## Maximum zone-centre phonon frequency without LO shift, formation energy, c-axis lattice thermal conductivity at 300 K and band gap in crystals of space group P-4m2

Listed below are 9 crystals of space group P-4m2 with their maximum zone-centre phonon frequency without LO shift, formation energy, c-axis lattice thermal conductivity at 300 K and band gap, as computed with r2SCAN in VASP 6.6.1.

\begin{tabular}{lrrrr}
\hline
crystal & max. phonon at Γ, no LO shift (cm⁻¹) & formation energy (eV/atom) & c-axis lattice thermal conductivity at 300 K (W/(m K)) & band gap (eV) \\
\hline
ScAl5N6 & 855.9 & -1.65 & 46 & 3.1 \\
GaAlP2 & 439.7 & -0.63 & 45 & 1.9 \\
ScGa5N6 & 740.6 & -0.84 & 44 & 2.2 \\
Al2Ga3InN6 & 792.1 & -0.88 & 40 & 1.9 \\
Be4Te3Se & 551.6 & -0.56 & 32 & 2.3 \\
ScAl2Ga3N6 & 795.9 & -1.16 & 30 & 2.8 \\
AlGaIn2Sb4 & 317.7 & -0.23 & 12 & 0.4 \\
Ga2BiAs & 229.8 & -0.17 & 12 & 0.0 \\
Cd2TeSe & 165.0 & -0.64 & 5 & 0.9 \\
\hline
\end{tabular}

ScAl5N6 has the highest maximum zone-centre phonon frequency without LO shift in the table, 855.9 cm⁻¹. The lowest value, 165.0 cm⁻¹, belongs to Cd2TeSe. A higher maximum zone-centre phonon frequency without LO shift tends to accompany a larger band gap, though not in every case. Although Al2Ga3InN6 has a higher maximum zone-centre phonon frequency without LO shift than Be4Te3Se (792.1 cm⁻¹ and 551.6 cm⁻¹), its band gap of 1.9 eV is smaller than the 2.3 eV of Be4Te3Se. Among the crystals, the 4 that contain nitrogen average 796.1 cm⁻¹ in maximum zone-centre phonon frequency without LO shift, against 340.8 cm⁻¹ for the remainder.